For 6 sheets that contain germanium, the table gives the band gap and electron affinity as calculated with PBE+D3(BJ) using the unnamed plane-wave code.

| crystal | form | band gap (eV) | electron affinity (eV) |
|---|---|---|---|
| GeSn2Se6 | 3 layers | 0.362 | 5.4 |
| Cr2SiGeTe6 | 2 layers | 0.327 | 4.6 |
| GeP | 3 layers | 0.546 | 4.2 |
| ZrGeTe4 | 2 layers | 0.447 | 4.2 |
| SiGeP2 | single layer | 1.587 | 4.1 |
| GeAsSe | 2 layers | 1.647 | 3.9 |

The electron affinity mostly falls as the band gap rises across the table. Compared with Cr2SiGeTe6, GeSn2Se6 has the larger band gap (0.362 eV against 0.327 eV) and still the larger electron affinity (5.4 eV against 4.6 eV). The largest electron affinity is found for GeSn2Se6 and the smallest for GeAsSe, with 5.4 eV and 3.9 eV.